Listed below are the gap between filled and empty levels and maximum atomic spin moment of 11 point defects in crystals that contain nitrogen. All values were calculated at the HSEsol level, with VASP used throughout. All structures had been relaxed previously, using PBE.

```
crystal     crystal structure                                               defect  gap between filled and empty levels (eV)  max. spin moment of an atom (μB)
Si3N4                  P6_3/m                         Si vacancy, cell of 27 atoms                                     0.000                               0.8
Si2Ge3SnN8                 Pm           Ge vacancy (site 2 of 3), cell of 27 atoms                                     0.000                               0.7
YAl2GaN4                 P3m1  N vacancy (next to 3 Al and 1 Ga), cell of 31 atoms                                     0.000                               0.1
Ge2SiN4                   R3m           Si vacancy (6-fold site), cell of 27 atoms                                     0.000                               0.5
Al2GaInN4                  Pm                                              12.5% C                                     0.000                               0.3
ScAlInN3                 P3m1  N vacancy (next to 3 In and 3 Sc), cell of 23 atoms                                     0.211                               0.1
Sn3N4                  P6_3/m                         Sn vacancy, cell of 27 atoms                                     0.634                               0.7
GaAlN2                   P3m1           Ga vacancy (site 2 of 2), cell of 31 atoms                                     0.826                               0.5
SiGe3Sn2N8                 Pm           Sn vacancy (site 2 of 2), cell of 27 atoms                                     0.904                               0.6
Mg2SiGeN4                  Pc            N vacancy (site 3 of 4), cell of 31 atoms                                     1.141                               0.1
BN                   wurtzite                           Ti-doped, cell of 48 atoms                                     2.322                               0.8
```

No systematic dependence of the gap between filled and empty levels on the maximum atomic spin moment can be discerned from these data.